Calculations with WC in FLEUR supplied the band gaps shown here for 13 crystals that contain gallium. Relaxation of the structures had been done with r2SCAN ahead of these runs. Only the formula is needed for the mean atomic mass, so it is not a result of the calculations.

| crystal | structure | mean atomic mass (u) | band gap (eV) |
|---|---|---|---|
| GaP | zinc blende | 50.3 | 1.5 |
| GaSb | zinc blende | 95.7 | 0.0 |
| GaS | Pnnm | 50.9 | 1.7 |
| GaAs | zinc blende | 72.3 | 0.3 |
| Ga4SbP3 | P-43m | 61.7 | 0.3 |
| GaCuS2 | R-3m | 49.3 | 0.5 |
| ScGa2In3N6 | C2/m | 51.1 | 1.0 |
| GaN | NiAs type | 41.9 | 1.2 |
| Li8AlGa3Rh4 | P-43m | 44.0 | 0.0 |
| Zr10AlGaSn6 | P-31m | 95.6 | 0.0 |
| GaAlN2 | P3m1 | 31.2 | 2.6 |
| Ga3Pt2 | P-3m1 | 119.9 | 0.0 |
| Al4GaAsP4 | R3m | 37.6 | 1.3 |

As a rule, though not always, the entries with a larger band gap show a lower mean atomic mass. ScGa2In3N6 and Li8AlGa3Rh4 run against this tendency: ScGa2In3N6 has the larger band gap of the two (1.0 eV against 0.0 eV), yet its mean atomic mass is higher (51.1 u against 44.0 u). Band gaps calculated with WC are usually smaller than measured ones. These calculations leave open whether each crystal can be made. Some are known only on paper.